### Volume per atom and density of crystals of space group Pmm2

The volume per atom and density tabulated here were calculated for 11 crystals of space group Pmm2. The calculations used SevenNet-l3i5 and were run in SevenNet. The mean atomic mass listed here requires no calculation beyond averaging the atomic masses in the formula.

\begin{tabular}{lrrr}
\hline
crystal & volume per atom (Å³) & density (g/cm³) & mean atomic mass (u) \\
\hline
Ge3PbTe2SeS & 27.51 & 6.0 & 98.9 \\
BC2O & 9.59 & 2.2 & 12.7 \\
Ba3SrSn4O12 & 14.48 & 6.7 & 58.3 \\
Sr2TiSnO6 & 13.16 & 5.5 & 43.8 \\
Cu3Pd3Sn2 & 15.62 & 9.9 & 93.4 \\
MnCuAs & 14.34 & 7.5 & 64.5 \\
Ta3Mn3Sb2 & 16.87 & 11.7 & 118.9 \\
Co6Si5Ge & 11.37 & 6.9 & 47.2 \\
GeSnPb3C3 & 20.67 & 8.5 & 106.1 \\
Al3Ga3As2P4 & 21.66 & 3.6 & 47.0 \\
Cd8Te3Se3S2 & 27.05 & 6.1 & 98.9 \\
\hline
\end{tabular}

Crystals with a larger volume per atom tend, on the whole, to have a higher mean atomic mass as well. One departure from the trend involves Al3Ga3As2P4 and Cu3Pd3Sn2. The volume per atom is 21.66 Å³ for Al3Ga3As2P4 and 15.62 Å³ for Cu3Pd3Sn2, whereas the mean atomic mass is 47.0 u and 93.4 u respectively, so the mean atomic mass of Al3Ga3As2P4 is lower despite its larger volume per atom. Another exception is found in Ge3PbTe2SeS and Ta3Mn3Sb2. Although Ge3PbTe2SeS has the larger volume per atom, at 27.51 Å³ compared with 16.87 Å³, its mean atomic mass is lower, being 98.9 u against 118.9 u for Ta3Mn3Sb2. Splitting the table, the 3 entries that contain oxygen average 12.41 Å³ in volume per atom, compared with 19.39 Å³ for the others.